The table below lists the elastic constant C12 and formation energy of 11 crystals that contain nitrogen, all calculated with PBEsol in VASP 6.6.1.

```
crystal     structure  C12 (GPa)  formation energy (eV/atom)
Pt2NCl          P-4m2         91                        0.29
MgPbN2           R-3m         83                        0.11
Ga4AsPN2        P-42m         80                       -0.21
GaInB2N4          I-4        156                       -0.57
Al2Ga3InN6         R3        126                       -0.80
NbVN2            P3m1        207                       -0.95
Zr3Si3N8           R3        118                       -1.25
TiTaN2          P-3m1        144                       -1.40
HfNbN2         P4/mmm        293                       -1.60
ZrTiVN3          I4mm        234                       -1.62
Ti2N2O         I4/mmm        187                       -2.06
```

Of all the crystals listed, HfNbN2 has the highest elastic constant C12, 293 GPa, while Ga4AsPN2 has the lowest, 80 GPa. Now compare formation energy with elastic constant C12. On the whole, the crystals with a higher formation energy are the ones whose elastic constant C12 is lower. An exception appears with GaInB2N4 and Zr3Si3N8. Although GaInB2N4 has the higher formation energy (-0.57 eV/atom against -1.25 eV/atom), its elastic constant C12 of 156 GPa is higher than the 118 GPa of Zr3Si3N8.